## Calculated volume per atom and density for a set of crystals of space group Fm-3m that contain fluorine

Calculations with PBE in VASP 6.6.1 provided the volume per atom and density of the 9 crystals of space group Fm-3m that contain fluorine collected in the following table. Unlike the other quantities, the mean atomic mass is determined by the formula alone and was not calculated.

| crystal | volume per atom (Å³) | mean atomic mass (u) | density (g/cm³) |
|---|---|---|---|
| Hf3F | 19.8 | 138.62 | 11.61 |
| ZnPb6F | 38.5 | 165.95 | 7.16 |
| As3F | 16.5 | 60.94 | 6.14 |
| HgF6 | 12.7 | 44.94 | 5.88 |
| InF7 | 10.1 | 30.98 | 5.09 |
| Rb2KWF6 | 19.6 | 50.79 | 4.31 |
| ScInF6 | 17.6 | 34.22 | 3.23 |
| K3CoF6 | 16.6 | 29.02 | 2.91 |
| SiH8N2F6 | 8.5 | 10.48 | 2.05 |

- The values of the density span the interval between 2.05 g/cm³, found for SiH8N2F6, and 11.61 g/cm³, found for Hf3F.
- A higher mean atomic mass is, for the most part, accompanied by a higher density.
- ZnPb6F and Hf3F do not follow the tendency. The mean atomic mass is 165.95 u for ZnPb6F and 138.62 u for Hf3F, so higher for ZnPb6F, while the density of ZnPb6F (7.16 g/cm³) is lower than that of Hf3F (11.61 g/cm³).
- The volume per atom of ZnPb6F is 38.5 Å³, whereas that of Hf3F is 19.8 Å³. Because density is the mean atomic mass divided by this volume, the more spacious arrangement of ZnPb6F makes it the less dense crystal even though its atoms are heavier.